## Calculated maximum gap near the Fermi level, substitution energy and maximum atomic spin moment of point defects in crystals that contain tin

The table below lists 6 point defects in crystals that contain tin with their maximum gap near the Fermi level, substitution energy and maximum atomic spin moment. All values were calculated with PBEsol in GPAW.

\begin{tabular}{lrrrrr}
\hline
crystal & crystal structure & defect & max. gap near the Fermi level (eV) & substitution energy (eV) & max. spin moment of an atom (μB) \\
\hline
Sc2ZnSnO6 & R3 & Bi-doped, cell of 40 atoms & 1.95 & 2.702 & 0.2 \\
SnSiO4 & Cmmm & B-doped, cell of 24 atoms & 1.73 & 4.346 & 0.2 \\
Si2SnO6 & C2 & In-doped, cell of 36 atoms & 3.22 & 2.465 & 0.1 \\
MgZnSn2O6 & R3 & Cu-doped, cell of 40 atoms & 0.72 & 2.513 & 0.6 \\
BaSnO3 & cubic perovskite & Tl-doped, cell of 40 atoms & 0.52 & 6.382 & 0.2 \\
SnF2 & P4\_12\_12 & Sb-doped, cell of 24 atoms & 2.13 & 2.206 & 0.3 \\
\hline
\end{tabular}

- On the whole, a larger maximum gap near the Fermi level goes with a lower substitution energy in this table. Expect some exceptions.
- Compare Bi-doped Sc2ZnSnO6 with Cu-doped MgZnSn2O6: Bi-doped Sc2ZnSnO6 has a larger maximum gap near the Fermi level (1.95 eV versus 0.72 eV), and still its substitution energy of 2.702 eV is higher than the 2.513 eV of Cu-doped MgZnSn2O6.
- The substitution energy ranges from 2.206 eV for Sb-doped SnF2 up to 6.382 eV for Tl-doped BaSnO3.

These are neutral defects. Atoms removed or added are exchanged with the pure elements, and the energies refer to that.